# Crystals that contain germanium, calculated static permittivity, effective hole mass and density

Calculations with PBEsol in VASP gave the static permittivity, effective hole mass and density shown here. The set covers 9 crystals that contain germanium.

```
crystal            static relative permittivity  hole mass (mₑ)  density (g/cm³)
Si4GeC5 (I-4)                                11             0.5            3.823
ZnGeO3 (R-3)                                 15             2.1            6.215
Si5GeN8 (F-43m)                              12             0.8            4.513
MgGeN2 (Pna2_1)                               9             0.6            4.407
Si2GeN4 (R3m)                                13             0.9            4.969
Ti3GeO8 (P2/m)                              127             2.0            4.699
Hf2SiGeO8 (I-4)                              16             1.4            8.185
TiGeO4 (I-4m2)                               17             1.8            4.617
Ca2SiGeO6 (Fm-3m)                            29             0.9            4.705
```

Of all entries, Ti3GeO8 shows the highest static permittivity, 127. At the other end is MgGeN2, with 9. A higher static permittivity usually goes with a larger effective hole mass in this table. Ca2SiGeO6 goes against this. Its static permittivity is higher than that of ZnGeO3 (29 against 15). Yet its effective hole mass is smaller (0.9 mₑ against 2.1 mₑ).